Below are 18 crystals that contain barium. The band gap and formation energy in the table come from WC calculations run in SIESTA.

```
crystal    structure  band gap (eV)  formation energy (eV/atom)
BaYMg4         P-6m2          0.000                       -0.06
BaCaY2Mg8       P3m1          0.000                       -0.08
Ba3AgN      P6_3/mmc          0.000                       -0.50
BaPb2      CdI2 type          0.000                       -0.56
BaHg2As2      I4/mmm          0.000                       -0.58
BaGe2      CdI2 type          0.000                       -0.66
BaMoSe4       I4_1/a          0.420                       -0.82
Ba3BiN      P6_3/mmc          0.645                       -1.09
Ba2ZrTe4      I4/mmm          0.000                       -1.36
BaCdPF        P4/nmm          1.085                       -2.01
Ba2SnPbO6      Fm-3m          0.000                       -2.02
BaSnB2O6         R-3          3.534                       -2.44
Ba2NbBiO6     P4/mmm          0.000                       -2.50
Ba2LaAsO6      Fm-3m          3.263                       -2.65
BaSrTi2O6       Amm2          1.780                       -3.37
Ba2ZrTiO6     P4/mmm          1.795                       -3.45
Ba2ZrTiO6       Amm2          2.201                       -3.45
BaSrZr2O6      Fm-3m          3.133                       -3.49
```

There is a tendency for the band gap to be smaller where the formation energy is higher. The trend breaks for BaMoSe4 and Ba2NbBiO6. Although BaMoSe4 has the higher formation energy of the two (-0.82 eV/atom and -2.50 eV/atom), its band gap is larger, at 0.420 eV against 0.000 eV. BaSrZr2O6 sits at the low end with a formation energy of -3.49 eV/atom, and BaYMg4 at the high end with -0.06 eV/atom. The mean formation energy is -2.92 eV/atom among the 8 crystals that contain oxygen and -0.77 eV/atom among the others.